Calculations with PBEsol in the unnamed plane-wave code gave the width of the top valence band and shortest interatomic distance of 10 crystals that contain tin. These values are collected in the table.

```
crystal         structure  top valence band width (eV)  shortest distance (Å)
CsSnI3   cubic perovskite                         2.44                   3.06
SnSe             GeS type                         1.88                   2.73
SnS              GeS type                         2.17                   2.61
SnS2            CdI2 type                         2.13                   2.56
SnO2               rutile                         1.24                   2.07
Cd2SnO4              Pbam                         0.50                   2.06
K2Sn2O3              R-3m                         1.81                   2.04
ZnSnN2             Pna2_1                         1.21                   2.04
CaSnF6                R-3                         0.15                   1.98
SnTeO3                R3c                         0.53                   1.95
```

In most pairs of crystals, the one with the larger width of the top valence band also has the larger shortest interatomic distance. K2Sn2O3 and Cd2SnO4 break the tendency. With 1.81 eV, the width of the top valence band of K2Sn2O3 is larger than the 0.50 eV of Cd2SnO4. Its shortest interatomic distance, 2.04 Å, is smaller than the 2.06 Å of Cd2SnO4. The width of the top valence band is largest for CsSnI3 and smallest for CaSnF6. The values are 2.44 eV and 0.15 eV.